Calculated formation energy, density and mean nearest-neighbour distance of crystals that contain silicon

Here we compare 18 crystals that contain silicon in terms of their formation energy, density and mean nearest-neighbour distance. The values were computed with MACE-MPA-0+D3(BJ), using MACE 0.3.16. The mean atomic mass column needs no calculation, since it is fixed by the formula of each crystal.

| crystal | mean atomic mass (u) | formation energy (eV/atom) | density (g/cm³) | mean nearest-neighbour distance (Å) |
|---|---|---|---|---|
| SrSi2 (P4_132) | 47.93 | -0.42 | 3.5 | 2.648 |
| SiGeSn (C2/m) | 73.14 | 0.08 | 4.8 | 2.442 |
| SiS2 (Ibam) | 30.74 | -0.75 | 2.1 | 2.141 |
| SiSn3C4 (P-43m) | 54.03 | 0.46 | 6.2 | 2.019 |
| KYSi2O6 (I-42m) | 28.02 | -2.86 | 5.0 | 1.940 |
| SiSn3O8 (Cmmm) | 42.68 | -2.11 | 6.4 | 1.914 |
| TiSi8SnC10 (Pm) | 25.57 | -0.14 | 3.8 | 1.900 |
| Zr2Si2GeSnN8 (Pm) | 38.72 | -0.79 | 4.7 | 1.843 |
| Li4Cd2SiGeO8 (C2) | 30.08 | -2.14 | 4.1 | 1.831 |
| SiGeO4 (P-42_1m) | 27.45 | -2.39 | 5.2 | 1.795 |
| Si3Ge2SnN8 (Pm) | 32.88 | -0.63 | 4.6 | 1.776 |
| Si3N4 (I-43d) | 20.04 | -1.19 | 3.5 | 1.745 |
| Ga2SiGeO7 (Cm) | 32.01 | -2.23 | 4.8 | 1.735 |
| SnSiO4 (Ima2) | 35.13 | -2.15 | 2.5 | 1.731 |
| HfSiO4 (C2/c) | 45.10 | -3.14 | 4.0 | 1.728 |
| Si3Bi2O9 (P6_3/m) | 46.16 | -2.49 | 5.5 | 1.711 |
| MgSiO3 (Ibam) | 20.08 | -2.97 | 2.3 | 1.692 |
| MgSiP2O8 (Amm2) | 20.19 | -2.50 | 3.3 | 1.595 |

Crystals with a higher formation energy mostly show a larger mean nearest-neighbour distance too, even if a few do not follow this pattern. The tendency breaks down for Si3N4 and KYSi2O6: Si3N4 has the higher formation energy of the two (-1.19 eV/atom against -2.86 eV/atom), yet its mean nearest-neighbour distance (1.745 Å) is smaller than that of KYSi2O6 (1.940 Å). A useful split is between the 10 crystals that contain oxygen and the others. The mean formation energy is -2.50 eV/atom for the former and -0.42 eV/atom for the latter.